**Point defects in crystals that contain silicon: density of states near the Fermi level, distance to the site's neighbours and change in volume per atom**

For 16 point defects in crystals that contain silicon, the density of states near the Fermi level, distance to the site's neighbours and change in volume per atom were calculated with LDA using CP2K 2026.2, and the results are given below.

| crystal | crystal structure | defect | DOS within 0.4 eV of the Fermi level (states/eV per atom) | mean distance to neighbours (Å) | change in volume (%) |
|---|---|---|---|---|---|
| Al2CoNi4Si3 | Amm2 | 25% Ag | 0.46 | 3.03 | 13.795 |
| TiVSiGe | Pmm2 | 25% In | 0.75 | 2.79 | 3.968 |
| ZrTi3Si3Ge | Pm | 16.7% Sb, +2.4% biaxial strain in the (001) plane | 0.51 | 2.75 | 2.196 |
| SiGe5Sn2 | R3m | 12.5% Bi | 0.12 | 2.69 | 1.228 |
| Ti2Si3Ge | C222 | 5.56% Ga | 0.39 | 2.68 | 0.579 |
| ZrTiSi2 | Pmn2_1 | 12.5% Ge | 0.35 | 2.64 | 0.756 |
| NaAlSi | P4/nmm | Zn-doped, cell of 24 atoms | 0.23 | 2.55 | -0.430 |
| NiSi | P2_13 | 12.5% Sn | 0.37 | 2.55 | 5.692 |
| Si4Ge3C | R3m | 6.25% In | 0.12 | 2.48 | 1.858 |
| Si3Ge2SnC2 | Pmm2 | As-doped, +3% biaxial strain in the (001) plane, cell of 32 atoms | 0.23 | 2.47 | 0.121 |
| SiSn | Cm | 25% Ga | 0.24 | 2.44 | -5.567 |
| NiSi2 | I4/mmm | Mn-doped, −0.75% biaxial strain in the (001) plane, cell of 24 atoms | 0.24 | 2.27 | -0.661 |
| Si3C | P-4m2 | 3.33% P, +1.2% biaxial strain in the (001) plane | 0.08 | 2.25 | -0.645 |
| Si3GeC2 | Imm2 | 10% B | 0.10 | 1.95 | 1.628 |
| Si5C3 | Pm | As-doped, cell of 32 atoms | 0.17 | 1.93 | 0.112 |
| Si6SnC | P-42m | B-doped, cell of 32 atoms | 0.21 | 1.72 | -2.762 |

Crystals with a larger distance to the site's neighbours mostly have a higher density of states near the Fermi level as well. An exception is SiGe5Sn2 with 12.5% Bi, whose distance to the site's neighbours of 2.69 Å is larger than that of SiSn with 25% Ga (2.44 Å), while its density of states near the Fermi level, 0.12 states/eV per atom, is lower than that of SiSn with 25% Ga, 0.24 states/eV per atom.

Another exception is found for Si4Ge3C with 6.25% In. With 2.48 Å, its distance to the site's neighbours is larger than the 2.27 Å of Mn-doped NiSi2, but its density of states near the Fermi level (0.12 states/eV per atom) is lower than that of Mn-doped NiSi2 (0.24 states/eV per atom). The density of states near the Fermi level of TiVSiGe with 25% In, 0.75 states/eV per atom, is the highest value in the table, and that of Si3C with 3.33% P, 0.08 states/eV per atom, is the lowest. Grouping the crystals shows that the 4 which contain titanium reach a mean density of states near the Fermi level of 0.50 states/eV per atom, against 0.21 states/eV per atom for the others. A similar distance to the site's neighbours does not mean a similar density of states near the Fermi level here: SiGe5Sn2 with 12.5% Bi and Ti2Si3Ge with 5.56% Ga have 2.69 Å and 2.68 Å, but 0.12 states/eV per atom and 0.39 states/eV per atom.